Minimum direct gaps of crystals of four elements: calculated values

The table lists the minimum direct gaps of 15 crystals of four elements, as calculated at the PBEsol+D3 level with GPAW. The geometries used were obtained from a preceding relaxation with r2SCAN. The mean atomic mass is not a result of the calculations but follows directly from the chemical formula.

| crystal | minimum direct gap (eV) | mean atomic mass (u) |
|---|---|---|
| Sr2MgSn2O7 (P-42_1m) | 2.3 | 45.75 |
| Hg2Ge2N3Cl3 (R3) | 0.3 | 69.48 |
| Cs2AgSbCl6 (Fm-3m) | 2.3 | 70.81 |
| AlGa4As4P (Imm2) | 0.9 | 63.65 |
| LaLuMgO4 (I4mm) | 2.9 | 57.45 |
| Mg3ZnSi2O8 (R-3m) | 3.7 | 23.03 |
| BeCd5Te4Se2 (P3m1) | 0.2 | 103.28 |
| ZnBeSn2As4 (I-4) | 0.4 | 76.44 |
| Al3GaAsP3 (Pmm2) | 1.4 | 39.81 |
| ZnCdHgS3 (P3m1) | 0.4 | 79.09 |
| Zn3Si2GeP6 (C2) | 0.7 | 42.57 |
| Be2AlCuS4 (I-42m) | 2.5 | 29.60 |
| ZnCd5Te4Se2 (P3m1) | 0.2 | 107.98 |
| Zn2PHSe5 (P-1) | 1.8 | 61.96 |
| Al3BAsP3 (Pmm2) | 0.8 | 32.45 |

Averaged over the 3 crystals that contain magnesium, the minimum direct gap is 3.0 eV. For the remaining crystals, the average is 1.0 eV. Crystals with a larger minimum direct gap tend to have a lower mean atomic mass. Not every pair fits. For Cs2AgSbCl6 the minimum direct gap is 2.3 eV and the mean atomic mass is 70.81 u. For Zn3Si2GeP6 they are 0.7 eV and 42.57 u. The mean atomic mass of Cs2AgSbCl6 is higher, although its minimum direct gap is larger. For LaLuMgO4 relative to Al3BAsP3, too, the tendency is not observed. With 2.9 eV against 0.8 eV, the minimum direct gap of LaLuMgO4 is larger, whereas its mean atomic mass of 57.45 u is higher than the value of 32.45 u found for Al3BAsP3.